### Results for point defects in crystals that contain silicon: gap between filled and empty levels and maximum atomic spin moment

I've put the gap between filled and empty levels and maximum atomic spin moment of 9 point defects in crystals that contain silicon into the table below. The figures come from HSE06+D3(BJ) calculations run in VASP 6.6.1. The structures had already been relaxed with PBE before any of these calculations.

| crystal | crystal structure | defect | gap between filled and empty levels (eV) | max. spin moment of an atom (μB) |
|---|---|---|---|---|
| SiC | zinc blende | B-doped, cell of 32 atoms | 0.000 | 0.15 |
| MgSiN2 | Pna2_1 | 25% B | 0.000 | 0.31 |
| Si2GeN4 | Cc | Sb-doped, cell of 28 atoms | 0.791 | 0.18 |
| Si4GeSnN8 | Pm | Si vacancy (site 1 of 4), cell of 27 atoms | 0.925 | 0.63 |
| SiGeSn2O8 | Cmmm | Sn vacancy, cell of 23 atoms | 0.329 | 0.61 |
| SiO2 | C2 | 25% Al | 0.186 | 0.35 |
| Si3GeSn4O16 | Imm2 | Sn vacancy (site 3 of 4), cell of 23 atoms | 0.315 | 0.66 |
| Si3N4 | P31c | S-doped, cell of 28 atoms | 0.000 | 0.04 |
| Si5GeN8 | I-4 | Al-doped, cell of 28 atoms | 0.000 | 0.07 |

There is a general tendency for the gap between filled and empty levels to be larger where the maximum atomic spin moment is larger. There are exceptions, such as SiO2 with 25% Al compared with Sb-doped Si2GeN4. The maximum atomic spin moment is larger for SiO2 with 25% Al, at 0.35 μB rather than 0.18 μB, and yet the gap between filled and empty levels is smaller, at 0.186 eV rather than 0.791 eV. If you take the 5 crystals that contain germanium, their mean gap between filled and empty levels comes to 0.472 eV, against 0.046 eV for the remainder.